## Films with (11-20) faces: calculated mean nearest-neighbour distance and surface energy

The following table reports calculated mean nearest-neighbour distance and surface energy for 10 films with (11-20) faces, obtained with PET-OMAD-S in UPET 0.3.1.

| crystal | crystal structure | film | mean nearest-neighbour distance (Å) | surface energy (J/m²) |
|---|---|---|---|---|
| SnPbTeS(11-20) | R3m | 4.4 Å | 2.73 | 0.226 |
| CdHgS2(11-20) | R3m | 8.3 Å | 2.47 | 0.310 |
| GaInSb2(11-20) | R3m | 6.7 Å | 2.69 | 0.451 |
| In3SbP2(11-20) | P3m1 | 4.3 Å | 2.55 | 0.453 |
| Y2C(11-20) | R-3m | 9.0 Å | 2.31 | 1.159 |
| WO3(11-20) | P6/mmm | 8.7 Å | 1.91 | 1.254 |
| TaSiC2(11-20) | P3m1 | 8.0 Å | 1.92 | 2.178 |
| TaNbN2(11-20) | P-6m2 | 4.5 Å | 2.03 | 2.501 |
| HfWCN(11-20) | P3m1 | 5.9 Å | 2.08 | 2.862 |
| ScB2(11-20) | P6/mmm | 7.8 Å | 1.96 | 3.126 |

The mean nearest-neighbour distance ranges from 1.91 Å for WO3(11-20) to 2.73 Å for SnPbTeS(11-20). For the majority of entries, a crystal whose mean nearest-neighbour distance is larger than that of another has a lower surface energy. Comparing HfWCN(11-20) and WO3(11-20) shows a deviation from this behaviour, since HfWCN(11-20) combines a larger mean nearest-neighbour distance (2.08 Å against 1.91 Å) with a surface energy that is higher (2.862 J/m² against 1.254 J/m²).